This table collects calculated Fermi velocities for 10 crystals of space group P-6m2, obtained with LDA in FLEUR. All crystal structures had previously been relaxed using PBEsol. The mean atomic mass is fixed by the formula of each crystal.

```
crystal,mean atomic mass (u),mean Fermi velocity (×10⁵ m/s)
Zn3Pd,76,7.891
AgAu2Sn,155,7.465
Zn2AsI,83,5.858
HfTaN2,97,4.950
Co2AsP,56,4.863
Co2BiP,89,4.518
Co2SbP,68,4.483
Ti2SiGe,49,2.970
Mn2SeS,55,2.446
ZrMoN2,54,2.426
```

A higher mean atomic mass mostly goes with a higher Fermi velocity in this table. An exception appears when HfTaN2 is compared with Zn3Pd. With a mean atomic mass of 97 u against 76 u, HfTaN2 has the higher mean atomic mass, while its Fermi velocity (4.950 ×10⁵ m/s) is lower than that of Zn3Pd (7.891 ×10⁵ m/s). Along the series Co2AsP 4.863 ×10⁵ m/s, Co2SbP 4.483 ×10⁵ m/s, Co2BiP 4.518 ×10⁵ m/s, the steps down the group change the Fermi velocity in both directions. The highest Fermi velocity in the table belongs to Zn3Pd, at 7.891 ×10⁵ m/s, and the lowest to ZrMoN2, at 2.426 ×10⁵ m/s. Co2AsP and Mn2SeS have nearly the same mean atomic mass (56 u and 55 u) but clearly different Fermi velocities (4.863 ×10⁵ m/s and 2.446 ×10⁵ m/s).